Table of mean nearest-neighbour distance, density of states near the Fermi level and density for crystals that contain rhodium

The following table contains calculated values: the mean nearest-neighbour distance, density of states near the Fermi level and density of 15 crystals that contain rhodium, obtained with optB88-vdW in VASP 6.6.1. Of the quantities listed, only the mean atomic mass is obtained from the formula rather than from the calculations.

| crystal | structure | mean nearest-neighbour distance (Å) | mean atomic mass (u) | DOS within 0.2 eV of the Fermi level (states/eV per atom) | density (g/cm³) |
|---|---|---|---|---|---|
| LiAl2Rh | Heusler | 2.6122 | 41.0 | 0.374 | 4.956 |
| Ga3Rh | Cu3Au type | 2.7982 | 78.0 | 0.589 | 8.363 |
| Al2CuRh | Heusler | 2.5981 | 55.1 | 0.356 | 6.778 |
| Al3NiRh2 | P4/mmm | 2.5559 | 57.6 | 0.432 | 7.333 |
| Cu2Rh | CdI2 type | 2.5735 | 76.7 | 0.875 | 9.924 |
| LaRhSi3 | I4mm | 2.5544 | 65.2 | 0.364 | 5.901 |
| MnRh | CsCl type | 2.6189 | 78.9 | 0.849 | 9.477 |
| RhRe | P4/mmm | 2.6958 | 144.6 | 0.969 | 16.663 |
| ZnRh | CsCl type | 2.6152 | 84.1 | 0.737 | 10.148 |
| Al3Rh | Cu3Au type | 2.7386 | 46.0 | 0.334 | 5.255 |
| Ta3Rh | Pm-3n | 2.6564 | 161.4 | 0.531 | 15.604 |
| LaRhSn3 | I4mm | 2.7546 | 119.6 | 0.383 | 7.791 |
| NbRh | P4/mmm | 2.7976 | 97.9 | 0.849 | 10.277 |
| Rh3Pb2S2 | R-3m | 2.4948 | 112.5 | 0.532 | 9.640 |
| LiRh2As | Heusler | 2.5748 | 71.9 | 0.616 | 9.088 |

On the whole, the crystals with the higher density are also those with the higher density of states near the Fermi level. Not every pair follows this pattern. For Ta3Rh the density is 15.604 g/cm³ and for MnRh it is 9.477 g/cm³, so Ta3Rh has the higher density, yet the density of states near the Fermi level of Ta3Rh, 0.531 states/eV per atom, is lower than the 0.849 states/eV per atom of MnRh. The density of states near the Fermi level is highest for RhRe, at 0.969 states/eV per atom, and lowest for Al3Rh, at 0.334 states/eV per atom.